The values of distance to the site's neighbours and change in volume per atom shown here for 11 point defects in crystals that contain oxygen come from SevenNet-0 calculations carried out in SevenNet 0.13.0.

| crystal | crystal structure | defect | mean distance to neighbours (Å) | change in volume (%) |
|---|---|---|---|---|
| Lu6WO12 | R-3 | 8.33% S | 2.54 | 6.9 |
| InO | I4/mmm | 25% Pb | 2.34 | 3.8 |
| ZnO | P4_2/mnm | Ag-doped, cell of 32 atoms | 2.25 | 1.9 |
| LaAlO3 | I4/mcm | Hg-doped, cell of 40 atoms | 2.21 | 5.6 |
| Al3InO6 | R3 | Sn-doped, cell of 40 atoms | 2.14 | 0.2 |
| MgZnCd2O4 | Pm | In-doped, cell of 32 atoms | 2.11 | 2.4 |
| ScBiO3 | R3c | Fe-doped, cell of 30 atoms | 2.08 | -1.5 |
| Zn2Co3O8 | P6_3mc | Cu-doped, cell of 26 atoms | 2.03 | 0.2 |
| GeSn3O8 | Immm | Ga-doped, cell of 24 atoms | 2.03 | -1.7 |
| LaCrO3 | R-3c | Co-doped, cell of 30 atoms | 2.02 | -0.2 |
| HfO2 | P4_2/nmc | Nb-doped, −2% biaxial strain in the (001) plane, cell of 24 atoms | 1.99 | 0.3 |

The distance to the site's neighbours is largest for Lu6WO12 with 8.33% S and smallest for Nb-doped HfO2, at 2.54 Å and 1.99 Å respectively. A larger change in volume per atom tends to go with a larger distance to the site's neighbours, although not in every case. Comparing Nb-doped HfO2 and Fe-doped ScBiO3 shows an exception. The change in volume per atom is larger for Nb-doped HfO2 (0.3 %) than for Fe-doped ScBiO3 (-1.5 %). The distance to the site's neighbours, however, is smaller for Nb-doped HfO2 (1.99 Å) than for Fe-doped ScBiO3 (2.08 Å).